**Data set of crystals of space group Im-3m that contain copper with mean nearest-neighbour distance, bulk modulus and shear modulus**

Each row holds one of 6 crystals of space group Im-3m that contain copper, together with its mean nearest-neighbour distance, bulk modulus and shear modulus. The values come from MACE-MPA-0 calculations run in MACE 0.3.16.

```
crystal	mean nearest-neighbour distance (Å)	bulk modulus (GPa)	shear modulus (GPa)
Al4Ni3Cu	2.51	163	63.93
Al4NiCu3	2.55	138	35.06
V7Cu	2.57	165	50.32
Ca3Cu8	2.63	62	30.87
Ti3AlCu4	2.65	115	24.35
Sc4Al3Cu	2.91	81	52.44
```

A higher bulk modulus usually comes with a smaller mean nearest-neighbour distance in this table, with some exceptions. Against this tendency, V7Cu has a higher bulk modulus than Al4Ni3Cu (165 GPa against 163 GPa) but a larger mean nearest-neighbour distance (2.57 Å against 2.51 Å). Of all entries, Sc4Al3Cu has the largest mean nearest-neighbour distance (2.91 Å) and Al4Ni3Cu the smallest (2.51 Å).